Take 6 crystals of space group Pm that contain antimony. Their minimum direct gaps were worked out with PBE0@PBE in GPAW 26.7.0, and that is what the table shows. The starting point is a set of structures relaxed with PBEsol, a different method from the one behind these results. Unlike the other columns, the mean atomic mass follows from the formula alone.

| crystal | mean atomic mass (u) | minimum direct gap (eV) |
|---|---|---|
| BiSbTe2S | 123.6 | 1.18 |
| Al2GaInSb4 | 90.7 | 1.50 |
| AlGa3SbAs2P | 67.3 | 1.89 |
| Al3Ga2InSb6 | 88.8 | 1.95 |
| Al5GaSb6 | 77.9 | 2.11 |
| Ta2NbSbO10 | 52.6 | 4.63 |

Of all the crystals here, the minimum direct gap is largest for Ta2NbSbO10 (4.63 eV) and smallest for BiSbTe2S (1.18 eV). If you sort by mean atomic mass, the minimum direct gaps tend to drop as you go, so a higher mean atomic mass mostly goes with a smaller minimum direct gap. An exception is Al3Ga2InSb6: its mean atomic mass is higher than that of AlGa3SbAs2P (88.8 u against 67.3 u), yet its minimum direct gap is larger (1.95 eV against 1.89 eV).